# Crystals of space group P4_122: density and volume per atom

For 9 crystals of space group P4_122, PBE calculations in VASP 6.6.1 yield the density and volume per atom shown in the table. The mean atomic mass column reflects the formula of each crystal, not a computed value.

| crystal | density (g/cm³) | volume per atom (Å³) | mean atomic mass (u) |
|---|---|---|---|
| Sn | 5.5 | 35.99 | 119 |
| P | 2.1 | 24.17 | 31 |
| Ge | 5.1 | 23.62 | 73 |
| MgH2 | 0.7 | 20.77 | 9 |
| Si | 2.4 | 19.68 | 28 |
| Ta3Mo | 15.1 | 17.54 | 160 |
| SiO2 | 2.3 | 14.74 | 20 |
| B | 2.4 | 7.47 | 11 |
| C | 3.4 | 5.91 | 12 |

A higher density usually goes with a higher mean atomic mass in this set. Compare C and P. The density of C is higher, 3.4 g/cm³ against 2.1 g/cm³, yet its mean atomic mass of 12 u is lower than the 31 u of P.

Density is mean atomic mass divided by volume per atom. For P the volume per atom is 24.17 Å³, against 5.91 Å³ for C, and this is enough to make P the less dense crystal although its atoms are heavier. Ta3Mo tops the table in density with 15.1 g/cm³. MgH2 sits at the bottom with 0.7 g/cm³. PBE usually gives volumes slightly larger than measured ones, and so densities slightly too low.